# Mean nearest-neighbour distance and surface energy of films that contain aluminium

Here are 8 films that contain aluminium with their mean nearest-neighbour distance and surface energy, all calculated with EAM in LAMMPS.

```
crystal       crystal structure    film  mean nearest-neighbour distance (Å)  surface energy (J/m²)
AlAg4(10-11)               R-3m   7.5 Å                               2.7862                  1.076
Al4Ag3(100)                C2/m  17.2 Å                               2.8265                  1.061
Al2Ni(100)                 C2/m  19.3 Å                               2.5410                  1.263
Al3Cu(010)                 C2/m   8.3 Å                               2.6087                  1.234
AlCu(11-20)             WC type   8.4 Å                               2.6126                  1.447
AlPb(100)                  C2/m  15.8 Å                               2.9693                  0.497
ZrAlCu2(110)            Heusler   6.6 Å                               2.6776                  1.658
AlAg(11-20)             WC type  10.2 Å                               2.7705                  1.119
```

The mean nearest-neighbour distance and the surface energy mostly run against each other. A larger mean nearest-neighbour distance usually comes with a lower surface energy. Compare ZrAlCu2(110) with Al2Ni(100). The mean nearest-neighbour distance is 2.6776 Å for ZrAlCu2(110) and 2.5410 Å for Al2Ni(100). The surface energy is 1.658 J/m² and 1.263 J/m². So ZrAlCu2(110) has the larger mean nearest-neighbour distance and yet the higher surface energy. The surface energy ranges from 0.497 J/m² for AlPb(100) up to 1.658 J/m² for ZrAlCu2(110).